**Calculated minimum direct gap and mean nearest-neighbour distance of crystals of space group P6_3/mmc**

This table collects RPBE+D3 results for the minimum direct gap and mean nearest-neighbour distance of 6 crystals of space group P6_3/mmc. I performed the calculations with GPAW.

```
crystal,minimum direct gap (eV),mean nearest-neighbour distance (Å)
Li3N,2.25,2.04
Li3P,2.17,2.44
GaSe,0.80,2.48
Li3As,2.01,2.51
Li3Sb,1.99,2.67
Li3Bi,1.06,2.74
```

The mean nearest-neighbour distance ranges from 2.04 Å for Li3N to 2.74 Å for Li3Bi. Across the table, the minimum direct gap and the mean nearest-neighbour distance broadly move in opposite directions. An exception is found for Li3Sb and GaSe: the minimum direct gap of Li3Sb is larger (1.99 eV against 0.80 eV), yet its mean nearest-neighbour distance is larger (2.67 Å against 2.48 Å).